## Table: formation energy, mean nearest-neighbour distance and density of states near the Fermi level for crystals of space group P4/mmm

This page gives calculated formation energy, mean nearest-neighbour distance and density of states near the Fermi level for 10 crystals of space group P4/mmm. The calculations were done in VASP at the PBE level. The mean atomic mass is simply derived from the formula, so it does not depend on the calculations.

| crystal | formation energy (eV/atom) | mean nearest-neighbour distance (Å) | mean atomic mass (u) | DOS within 0.2 eV of the Fermi level (states/eV per atom) |
|---|---|---|---|---|
| Cu2Hg2N | 0.43 | 2.2666 | 108 | 0.358 |
| AgAsSe2 | −0.01 | 2.7277 | 85 | 0.441 |
| CuPbS2 | −0.07 | 2.6972 | 84 | 0.605 |
| Zn2CoAu | −0.08 | 2.5846 | 97 | 0.462 |
| Co3Pt2Mo5 | −0.10 | 2.6285 | 105 | 0.696 |
| MnFe2Pt3 | −0.26 | 2.6953 | 125 | 0.688 |
| BaCaCd2O4 | −1.68 | 2.3472 | 58 | 0.098 |
| Sr2FeNiO6 | −1.76 | 2.0607 | 39 | 0.612 |
| Ca2LiInO4 | −1.96 | 2.1564 | 33 | 0.123 |
| La2CrFeO6 | −2.54 | 2.0906 | 48 | 0.458 |

- The formation energy ranges from −2.54 eV/atom for La2CrFeO6 up to 0.43 eV/atom for Cu2Hg2N.
- There is a rough trend that the formation energy is higher where the mean atomic mass is higher.
- The trend breaks for MnFe2Pt3 and AgAsSe2. MnFe2Pt3 has a mean atomic mass of 125 u and AgAsSe2 one of 85 u, yet the formation energy is −0.26 eV/atom for MnFe2Pt3 and −0.01 eV/atom for AgAsSe2, so lower for MnFe2Pt3.
- Co3Pt2Mo5 and CuPbS2 are a further case. With a mean atomic mass of 105 u against 84 u, Co3Pt2Mo5 has the higher mean atomic mass, and still its formation energy is lower: −0.10 eV/atom for Co3Pt2Mo5, −0.07 eV/atom for CuPbS2.
- If we split the table, the 4 crystals that contain oxygen average −1.98 eV/atom in formation energy, and the remaining ones −0.02 eV/atom.